We calculated maximum gap near the Fermi level and distance to the site's neighbours for 11 tin-doped crystals. The method was r2SCAN and the program was VASP. The results are collected in the table below.

| crystal | crystal structure | defect | max. gap near the Fermi level (eV) | mean distance to neighbours (Å) |
|---|---|---|---|---|
| P | – | Sn-doped, sheet, cell of 32 atoms | 1.644 | 2.6949 |
| Al4Ga2AsP5 | Cm | Sn-doped, cell of 36 atoms | 1.754 | 2.5403 |
| ZnO | zinc blende | Sn-doped, cell of 32 atoms | 1.194 | 2.1770 |
| MgMnO3 | R-3 | Sn-doped, cell of 40 atoms | 1.847 | 2.0669 |
| Al3AsP2 | P3m1 | Sn-doped, cell of 54 atoms | 0.997 | 2.5908 |
| Al3GaAs2P2 | Pm | Sn-doped, cell of 32 atoms | 1.317 | 2.5882 |
| Sc2Si2O7 | Fd-3m | Sn-doped, cell of 44 atoms | 2.618 | 2.0869 |
| GeC7 | P-43m | Sn-doped, cell of 64 atoms | 2.458 | 1.9253 |
| InF3 | R-3c | Sn-doped, cell of 32 atoms | 4.335 | 2.0824 |
| GaP | zinc blende | Sn-doped, cell of 32 atoms | 1.719 | 2.5222 |
| CdTe | wurtzite | Sn-doped, cell of 36 atoms | 0.665 | 3.0629 |

On the whole, a larger distance to the site's neighbours goes with a smaller maximum gap near the Fermi level in this table. A few crystals may not follow this. Sn-doped P and Sn-doped ZnO go against this tendency. Sn-doped P has the larger distance to the site's neighbours of the two (2.6949 Å and 2.1770 Å), but its maximum gap near the Fermi level of 1.644 eV is larger than that of Sn-doped ZnO, which is 1.194 eV. Compare Sn-doped Sc2Si2O7 with Sn-doped InF3. With a distance to the site's neighbours of 2.0869 Å and 2.0824 Å, the two are close. With a maximum gap near the Fermi level of 2.618 eV and 4.335 eV, they are not.